### Table of work function and density of states near the Fermi level for films that contain titanium

Below are the work function and density of states near the Fermi level of 7 films that contain titanium. All values come from optB88-vdW calculations run in VASP. The crystal structures used here had been relaxed beforehand with PBEsol.

\begin{tabular}{lrrrr}
\hline
crystal & crystal structure & film & work function (eV) & DOS within 0.2 eV of the Fermi level (states/eV per atom) \\
\hline
HfTiSi2(100) & Pmn2\_1 & 7.4 Å & 4.01 & 0.62 \\
TiSiGe(110) & F222 & 8.4 Å & 4.25 & 0.57 \\
TiPdGe(10-10) & P-62m & 15.1 Å & 4.70 & 0.77 \\
TiSi2(100) & Fddd & 4.8 Å & 4.16 & 0.64 \\
HfTiSi3Ge(100) & C2 & 8.6 Å & 4.29 & 0.47 \\
TiBe2Ni3(110) & – & 11 Å, Ti at the surface & 3.80 & 0.74 \\
ZrTi4N5(001) & Immm & 15.2 Å & 3.37 & 0.48 \\
\hline
\end{tabular}

Looking at the work function, TiPdGe(10-10) comes out on top with 4.70 eV, and ZrTi4N5(001) comes last with 3.37 eV. For this set of crystals, knowing the work function tells us little about the density of states near the Fermi level. Among the 3 crystals that contain germanium, the mean work function comes to 4.41 eV. The other crystals reach a mean of 3.83 eV.